In the following table you will find 8 films that contain cadmium together with their ionisation energy, minimum direct gap and electron affinity. All of these numbers were calculated with LDA in SIESTA 5.4.2.

<table>
<tr><th>crystal</th><th>crystal structure</th><th>film</th><th>ionisation energy (eV)</th><th>minimum direct gap (eV)</th><th>electron affinity (eV)</th></tr>
<tr><td>Zn2CdSe3(11-20)</td><td>P3m1</td><td>4.0 Å</td><td>6.061</td><td>2.5</td><td>3.5</td></tr>
<tr><td>MgCdTe2(11-20)</td><td>P3m1</td><td>9.1 Å</td><td>5.820</td><td>2.2</td><td>3.6</td></tr>
<tr><td>Cd2TeSe(11-20)</td><td>P3m1</td><td>8.9 Å</td><td>5.785</td><td>1.6</td><td>4.2</td></tr>
<tr><td>ZnCd2Te2S(010)</td><td>Imm2</td><td>4.3 Å</td><td>5.159</td><td>1.5</td><td>3.7</td></tr>
<tr><td>CdSnAs2(11-20)</td><td>R-3m</td><td>4.0 Å</td><td>5.109</td><td>1.4</td><td>4.1</td></tr>
<tr><td>Cd2TeS(110)</td><td>–</td><td>9 Å, S at the surface</td><td>5.658</td><td>1.1</td><td>4.6</td></tr>
<tr><td>CdGe2Te3(11-20)</td><td>–</td><td>13 Å, Cd at the surface</td><td>4.931</td><td>0.9</td><td>4.5</td></tr>
<tr><td>SrCd2Sb2(10-11)</td><td>–</td><td>7 Å, Sr at the surface</td><td>4.340</td><td>0.8</td><td>3.7</td></tr>
</table>

The minimum direct gap ranges from 0.8 eV for SrCd2Sb2(10-11) to 2.5 eV for Zn2CdSe3(11-20). As a tendency, the minimum direct gap and the ionisation energy rise together in this table. Compare ZnCd2Te2S(010) with Cd2TeS(110). Although ZnCd2Te2S(010) has the larger minimum direct gap, 1.5 eV against 1.1 eV, its ionisation energy of 5.159 eV is lower than that of Cd2TeS(110), 5.658 eV.